### A comparison of change in volume per atom and distance to the site's neighbours in point defects in crystals that contain tungsten

Calculations with PET-OMAD-S in UPET 0.3.1 provided the change in volume per atom and distance to the site's neighbours of 17 point defects in crystals that contain tungsten, which are presented in the following table.

```
crystal,crystal structure,defect,change in volume (%),mean distance to neighbours (Å)
TiWPC,R3m,"As-doped, cell of 28 atoms",0.88,2.6237
TaWSi4,C2/m,"Ti-doped, cell of 36 atoms",-0.32,2.6353
Ta2WSi6,C222,16.7% Sn,7.32,2.9041
Al5CuW2,P4/mmm,"Ge-doped, cell of 32 atoms",-0.07,2.7497
W5Si6Ge4,Cm,"Sb-doped, cell of 30 atoms",1.66,2.7268
WSi2,I4/mmm,"Mo-doped, cell of 27 atoms",-0.09,2.6092
Ti2TaWN4,P3m1,"O-doped, cell of 32 atoms",0.12,2.1965
Zr2Hf2WC5,R-3m,20% N,-1.37,2.3032
Al12W,Im-3,"Ta-doped, cell of 52 atoms",0.67,2.7402
WN,WC type,"25% O, +0.8% biaxial strain in the (0001) plane",1.65,2.2526
WMoSi3Ge,P4mm,"Al-doped, cell of 24 atoms",-0.04,2.6547
WGe2,I4/mmm,"Al-doped, cell of 27 atoms",-0.09,2.7100
NbV2WSi8,Pmmm,"Mn-doped, cell of 24 atoms",-1.19,2.5541
TaW2N3,P-6m2,5.56% O,0.88,2.3338
Ti3Al2W3C4,P-3m1,"Ta-doped, cell of 48 atoms",0.28,2.1158
W2MoSi6,Fmmm,"As-doped, cell of 27 atoms",0.73,2.6411
W4MoN5,Amm2,10% S,8.67,2.5578
```

Taken across the table, change in volume per atom and distance to the site's neighbours vary without any evident pattern between them.